**Elastic constant C11 and elastic constant C44 for crystals that contain germanium**

We calculated the elastic constant C11 and elastic constant C44 of 13 crystals that contain germanium. The method was PET-OMat-S, and the program was UPET 0.3.1. The results are in the table.

```
crystal              C11 (GPa)  C44 (GPa)
Ga2Fe9Ge (I4/mmm)          237      120.6
Fe6SiGe (P4/mmm)           211      105.8
NiIrRuGe (P4mm)            273       80.2
Pd2Ir2SiGe (P3m1)          278       72.1
Ir4Si3Ge (R3)              334       70.2
Os4Si3Ge (R3)              345       61.0
HfCo4Ge6 (I-42m)           251       60.2
BeGeAs2 (I-42d)            113       58.7
Fe6Si2GeSn3 (P-6m2)        201       51.9
Si5Ge2C3 (I-4m2)           171       40.0
CaGe2 (R-3m)               102       37.3
RuGe2 (fluorite)           149       22.3
CdGe2SnP4 (I-4)             80        6.6
```

A higher elastic constant C44 generally went with a higher elastic constant C11. This was a tendency, not a strict rule. An exception appeared with Ga2Fe9Ge. Its elastic constant C44 of 120.6 GPa exceeded the 61.0 GPa of Os4Si3Ge. Its elastic constant C11 of 237 GPa was nonetheless lower than that of Os4Si3Ge, which was 345 GPa. The same happened with Fe6SiGe and Ir4Si3Ge. Fe6SiGe had a higher elastic constant C44 (105.8 GPa for Fe6SiGe, 70.2 GPa for Ir4Si3Ge). But its elastic constant C11 was lower, at 211 GPa compared with 334 GPa. The mean elastic constant C11 was 295 GPa for the 3 crystals that contain iridium. It was 186 GPa for all other crystals. The elastic constant C11 ranged from 80 GPa for CdGe2SnP4 to 345 GPa for Os4Si3Ge.